Using VASP 6.6.1 at the rSCAN level, we obtain the lattice parameter a, density and formation energy for 7 crystals of space group P4/mmm that contain sulfur. The table below summarizes them. Unlike the other columns, the mean atomic mass requires no calculation, since the formula determines it.

```
crystal  a (Å)  density (g/cm³)  mean atomic mass (u)  formation energy (eV/atom)
Pb2TeS   4.439              7.7                   144                     -0.5014
Sn2TeS   4.330              5.7                    99                     -0.2399
Pb2SeS   4.287              7.8                   131                     -0.6764
Sn2SeS   4.180              5.6                    87                     -0.4018
Ga2TeS   3.951              5.7                    75                     -0.2427
Cd2SeS   3.946              6.4                    84                     -0.6539
Ge2SeS   3.899              5.1                    64                     -0.1347
```

The table shows a general tendency for the lattice parameter a to rise as the mean atomic mass rises. Pb2SeS and Sn2TeS depart from the trend. With a mean atomic mass of 131 u, Pb2SeS exceeds Sn2TeS (99 u), yet the lattice parameter a of Pb2SeS, 4.287 Å, is smaller than that of Sn2TeS, 4.330 Å. Pb2TeS shows the largest lattice parameter a in the table (4.439 Å), while Ge2SeS shows the smallest (3.899 Å).